For 11 films with (11-20) faces, the density of states near the Fermi level and work function were calculated with r2SCAN+SOC in the unnamed code and are given in the table. Relaxation of the crystal structures had been carried out with PBE in advance.

| crystal | crystal structure | film | DOS within 0.2 eV of the Fermi level (states/eV per atom) | work function (eV) |
|---|---|---|---|---|
| InBP2(11-20) | P3m1 | 5.5 Å | 0.233 | 5.05 |
| CoNiSi3Ge(11-20) | R3m | 5.8 Å | 0.583 | 4.90 |
| Si4Ge2SnC3(11-20) | R3m | 7.0 Å | 0.176 | 4.67 |
| TaW2N3(11-20) | P-6m2 | 7.3 Å | 0.401 | 4.61 |
| TaN(11-20) | WC type | 10.3 Å | 0.399 | 4.58 |
| AuPdSn2(11-20) | P-3m1 | 8.5 Å | 0.611 | 4.52 |
| Ag2F(11-20) | CdI2 type | 4.6 Å | 0.238 | 4.33 |
| AlAg(11-20) | R-3m | 10.4 Å | 0.379 | 4.27 |
| NbN(11-20) | – | 8 Å, Nb at the surface | 0.391 | 3.93 |
| Zr2Nb3N5(11-20) | – | 8 Å, Zr at the surface | 0.622 | 3.75 |
| HfTiCN(11-20) | R3m | 9.5 Å | 0.381 | 3.24 |

No clear relation between the work function and the density of states near the Fermi level is seen in this table. For the 5 crystals that contain nitrogen, the work function averages 4.02 eV. The remaining crystals average 4.62 eV.

Si4Ge2SnC3(11-20) and TaW2N3(11-20) have nearly the same work function (4.67 eV and 4.61 eV), but their density of states near the Fermi level differs clearly (0.176 states/eV per atom and 0.401 states/eV per atom). InBP2(11-20) has the largest work function of the table, 5.05 eV, and HfTiCN(11-20) the smallest, 3.24 eV.